The density of states near the Fermi level, formation energy and Fermi velocity given below for 12 crystals of space group P4/mmm come from calculations with PBEsol in VASP 6.6.1.

```
crystal	DOS within 0.2 eV of the Fermi level (states/eV per atom)	formation energy (eV/atom)	mean Fermi velocity (×10⁵ m/s)
DyYN2	1.3	-1.82	0.72
Co2RuMo	0.9	-0.02	3.25
TaNb3	1.5	0.00	4.87
AlFe2Ir	1.1	-0.17	2.14
Al2PBr	0.4	0.07	9.14
HgSiSb2	0.4	0.24	9.44
Pt2TeSe	0.5	-0.08	10.60
Ti2MnFe	0.6	-0.39	3.93
VCoSi2	0.8	-0.44	1.99
Zr2AgPt	1.0	-0.49	3.80
LiMgH2	0.2	-0.04	6.47
TaAu3	0.5	-0.10	6.73
```

HgSiSb2 stands out with the highest formation energy, 0.24 eV/atom, whereas the lowest value, -1.82 eV/atom, is found for DyYN2. As a rule, though not in every case, the crystals with a higher Fermi velocity are also those with a higher formation energy. A counterexample is Pt2TeSe, whose Fermi velocity (10.60 ×10⁵ m/s) is higher than that of TaNb3 (4.87 ×10⁵ m/s) but whose formation energy (-0.08 eV/atom) is lower than the value for TaNb3 (0.00 eV/atom).